Computed minimum optical phonon frequency and mean nearest-neighbour distance, crystals of space group I-4

Below are minimum optical phonon frequency and mean nearest-neighbour distance of 18 crystals of space group I-4. All values come from PET-MAD-S 1.6 calculations run in UPET.

```
crystal     min. optical phonon at Γ (cm⁻¹)  mean nearest-neighbour distance (Å)
Si5GeN8                                 222                                1.745
HfSi5N8                                  98                                1.754
Ca2WMoO8                                 97                                1.893
InCuSn2P4                                81                                2.388
BeCuSn2As4                               77                                2.374
Al4GaSb5                                 71                                2.673
GaIn4As5                                 65                                2.552
ZnCdSi2As4                               65                                2.411
CsLiTeO4                                 64                                2.022
Li2AlInTe4                               49                                2.684
Cu2HgSiS4                                46                                2.245
AlGaAg2S4                                42                                2.341
BeAg2SnS4                                40                                2.268
AlGaAg2Te4                               35                                2.676
MgAg2GeS4                                34                                2.341
In2CuAuS4                               −42                                2.379
Zr5SiN8                                 −56                                1.946
Hf5GeN8                                 −59                                1.977
```

Knowing the mean nearest-neighbour distance of a crystal here says little about its minimum optical phonon frequency. The mean nearest-neighbour distance ranges from 1.745 Å for Si5GeN8 to 2.684 Å for Li2AlInTe4.

Any frequency listed below zero is imaginary, which means this form of the structure is not stable.